For 7 crystals of space group I4/mmm we calculated the densities of states near the Fermi level with PBE in GPAW, and the table collects those values. One thing to keep in mind: the structures were relaxed beforehand with a different method, PBEsol. Keep in mind that the mean atomic mass comes from the formula, not from the calculations.

```
crystal   DOS within 0.2 eV of the Fermi level (states/eV per atom)  mean atomic mass (u)
Ni2Cu                                                          1.35                 60.31
CsSc2P2                                                        0.65                 56.95
ZrHf2CN2                                                       0.25                 81.37
Ce2InO2                                                        1.35                 85.41
Zn4CI4                                                         0.29                 86.79
LaPt2Si2                                                       0.60                117.05
Ti2VC3                                                         0.35                 30.45
```

If you try to match mean atomic mass against density of states near the Fermi level, nothing systematic comes out here. The 3 crystals that contain carbon have a mean density of states near the Fermi level of 0.30 states/eV per atom, and the rest have one of 0.99 states/eV per atom.